Calculated distance to the site's neighbours and change in volume per atom of point defects in crystals that contain tungsten

The table below gives the distance to the site's neighbours and change in volume per atom of 10 point defects in crystals that contain tungsten. I calculated all values with LDA in the unnamed code.

| crystal | crystal structure | defect | mean distance to neighbours (Å) | change in volume (%) |
|---|---|---|---|---|
| WMo2C3 | P-6m2 | V-doped, cell of 24 atoms | 2.1491 | -1.073 |
| TiTaW2Mo4 | R-3m | Mn-doped, cell of 32 atoms | 2.6632 | -0.725 |
| WMo3N4 | P3m1 | 4.17% O | 2.2162 | 0.208 |
| WMoN2 | P3m1 | O-doped, cell of 32 atoms | 2.1932 | 0.256 |
| WB | I4_1/amd | 5% Ta | 2.3461 | 0.338 |
| Nb2VWO8 | P2/m | 12.5% F | 2.1022 | 1.002 |
| WSiC2 | P6_3mc | 5.56% Bi | 2.2505 | 1.499 |
| WSiGe | Cmmm | 12.5% Sn | 2.7136 | 2.020 |
| Ti5WC6 | C2/m | Cl-doped, cell of 36 atoms | 2.3784 | 3.250 |
| WO3 | P4/ncc | 12.5% In | 2.0385 | 7.407 |

At 7.407 %, the change in volume per atom of WO3 with 12.5% In is the largest in the set. The smallest change in volume per atom belongs to V-doped WMo2C3, with -1.073 %. No clear trend links the changes in volume per atom in the table to the distances to the site's neighbours. Of the crystals in the table, 4 contain molybdenum. Their mean change in volume per atom is -0.333 %, compared with 2.586 % for the remaining ones.